Data on crystals that contain lithium: band gap and mean nearest-neighbour distance

This table gives band gap and mean nearest-neighbour distance for 9 crystals that contain lithium. They were computed in VASP 6.6.1 at the r2SCAN level. The column of mean atomic mass is derived from the formula alone and involves no calculation.

| crystal | structure | band gap (eV) | mean atomic mass (u) | mean nearest-neighbour distance (Å) |
|---|---|---|---|---|
| LiPb | Pmmn | 0.00 | 107 | 3.051 |
| LiLa2MgAg4 | P4/mmm | 0.00 | 93 | 3.126 |
| LiScSn | half-Heusler | 0.00 | 57 | 2.737 |
| KLiTa2O6 | Cmmm | 2.67 | 50 | 2.121 |
| LiCu2P2 | I4/mmm | 0.00 | 39 | 2.369 |
| LiLaTi2O6 | P4/mmm | 2.46 | 34 | 2.079 |
| Li3Pd | I4/mmm | 0.00 | 32 | 2.684 |
| Li3Fe3PdO8 | R-3m | 0.70 | 28 | 2.044 |
| Li3Ga | Fm-3m | 0.00 | 23 | 2.747 |

- Of all entries, LiLa2MgAg4 has the largest mean nearest-neighbour distance (3.126 Å) and Li3Fe3PdO8 the smallest (2.044 Å).
- Across the table, the mean nearest-neighbour distance tends to be smaller in crystals whose band gap is larger.
- KLiTa2O6 and Li3Fe3PdO8 go against this tendency. The band gap of KLiTa2O6 is larger (2.67 eV against 0.70 eV), yet its mean nearest-neighbour distance is larger: 2.121 Å against 2.044 Å.